# Computed formation energy, density and volume per atom for crystals of space group I4/mmm

Calculations with r2SCAN, carried out in VASP 6.6.1, provide the formation energy, density and volume per atom of the 10 crystals of space group I4/mmm listed in the table below. The mean atomic mass listed in the table is not a result of the calculations but follows directly from the chemical formula.

| crystal | mean atomic mass (u) | formation energy (eV/atom) | density (g/cm³) | volume per atom (Å³) |
|---|---|---|---|---|
| Zr4HfC2N3 | 60.94 | −1.67 | 8.20 | 12.35 |
| La2As | 117.58 | −1.17 | 6.75 | 28.94 |
| Hf4CN2 | 107.71 | −1.50 | 13.29 | 13.46 |
| Cd3SnTe4 | 120.79 | −0.37 | 6.92 | 28.98 |
| Ga4Pt | 94.79 | −0.32 | 8.62 | 18.27 |
| In2NiO4 | 50.33 | −1.22 | 7.29 | 11.46 |
| Zr4TiC2N3 | 47.88 | −1.61 | 6.61 | 12.03 |
| NaSn2 | 86.80 | −0.08 | 5.20 | 27.69 |
| Co3Ru2Si10 | 43.99 | −0.36 | 5.45 | 13.39 |
| TaV2N3 | 54.14 | −1.13 | 9.44 | 9.53 |

A tendency can be observed for the volume per atom to be larger in crystals whose mean atomic mass is higher, though not without exceptions. The tendency does not hold for TaV2N3 and Co3Ru2Si10. The mean atomic mass is 54.14 u for TaV2N3 and 43.99 u for Co3Ru2Si10, but the volume per atom of TaV2N3, 9.53 Å³, is smaller than the 13.39 Å³ of Co3Ru2Si10. The volume per atom ranges from 9.53 Å³ for TaV2N3 to 28.98 Å³ for Cd3SnTe4. A mean volume per atom of 11.84 Å³ is found for the 4 crystals that contain nitrogen, compared with 21.46 Å³ for the rest of the table.